# Crystals that contain oxygen: effective hole mass and minimum direct gap

The following table covers 12 crystals that contain oxygen and gives their effective hole mass and minimum direct gap as calculated with mBJ in VASP. We relax all structures with r2SCAN before these calculations. The mean atomic mass column reflects the formula of each crystal, not a computed value.

| crystal | structure | mean atomic mass (u) | hole mass (mₑ) | minimum direct gap (eV) |
|---|---|---|---|---|
| CuAg7O4 | R-3m | 74 | 0.68 | 0.6 |
| CeO2 | fluorite | 57 | 1.61 | 2.1 |
| ZrTiPb2O6 | P4mm | 65 | 0.65 | 2.8 |
| BiSbO4 | Cmmm | 66 | 0.82 | 2.9 |
| ZrGe3O8 | C2/m | 36 | 1.92 | 3.8 |
| LaMgAlO4 | I4mm | 36 | 2.32 | 4.2 |
| LuTaO4 | P-4m2 | 70 | 1.74 | 4.3 |
| YTaNbAlO8 | P2 | 43 | 2.33 | 4.3 |
| YTaNbInO8 | P2 | 50 | 2.36 | 4.6 |
| AlInO3 | R-3 | 38 | 2.52 | 4.6 |
| YScAl2O6 | P-3m1 | 28 | 1.39 | 5.7 |
| LuYSi2O7 | C2/c | 39 | 3.23 | 7.1 |

The effective hole mass ranges from 0.65 mₑ for ZrTiPb2O6 up to 3.23 mₑ for LuYSi2O7. A larger effective hole mass usually goes with a larger minimum direct gap in this set. LaMgAlO4 and YScAl2O6 go the other way. LaMgAlO4 has the larger effective hole mass, 2.32 mₑ against 1.39 mₑ, and still its minimum direct gap is smaller, 4.2 eV against 5.7 eV.